## Computed mean nearest-neighbour distance and density for crystals that contain antimony

The table below lists mean nearest-neighbour distance and density for 15 crystals that contain antimony, calculated with PET-OMat-S in UPET. Mean atomic mass comes from the formula alone, not from the calculations.

| crystal | structure | mean nearest-neighbour distance (Å) | density (g/cm³) | mean atomic mass (u) |
|---|---|---|---|---|
| FeSb2O4 | P4_2/mbc | 2.005 | 5.2 | 51.9 |
| Al8Sb6AsP | Amm2 | 2.566 | 3.9 | 65.8 |
| Al3Ga3Sb2As3P | Cm | 2.479 | 4.4 | 65.8 |
| Al3Sb2As | Imm2 | 2.560 | 4.0 | 66.6 |
| AlGa3Sb2As2 | Cm | 2.543 | 4.8 | 78.7 |
| Sc2AlSb3 | P-6m2 | 2.923 | 5.2 | 80.4 |
| Ga3BSb4 | R3m | 2.535 | 5.4 | 88.4 |
| AlIn3Sb3N | Pmm2 | 2.585 | 5.4 | 93.8 |
| NiSnSb2 | R3m | 2.577 | 6.1 | 105.2 |
| AlGaIn4Sb6 | P3m1 | 2.782 | 5.2 | 107.2 |
| Nb6BiSb | Pm-3 | 2.727 | 9.6 | 111.0 |
| In4Sb3As | P3m1 | 2.800 | 5.4 | 112.4 |
| LaInRh2Sb | I4mm | 2.778 | 8.6 | 116.3 |
| CdSb | P4/mmm | 3.013 | 6.7 | 117.1 |
| TaSb | NiAs type | 2.872 | 10.8 | 151.4 |

Mean nearest-neighbour distance tends to follow mean atomic mass: the entries with a higher mean atomic mass mostly show a larger mean nearest-neighbour distance. The tendency breaks for Nb6BiSb and Sc2AlSb3. Although the mean atomic mass of Nb6BiSb (111.0 u) is higher than that of Sc2AlSb3 (80.4 u), the mean nearest-neighbour distance of Nb6BiSb (2.727 Å) is smaller than that of Sc2AlSb3 (2.923 Å). A further exception is Ga3BSb4 against Al8Sb6AsP. Ga3BSb4 has 88.4 u for mean atomic mass and Al8Sb6AsP has 65.8 u, so Ga3BSb4 has the higher mean atomic mass, while the mean nearest-neighbour distance of Ga3BSb4 (2.535 Å) is smaller than that of Al8Sb6AsP (2.566 Å). The largest mean nearest-neighbour distance in the table belongs to CdSb (3.013 Å), the smallest to FeSb2O4 (2.005 Å).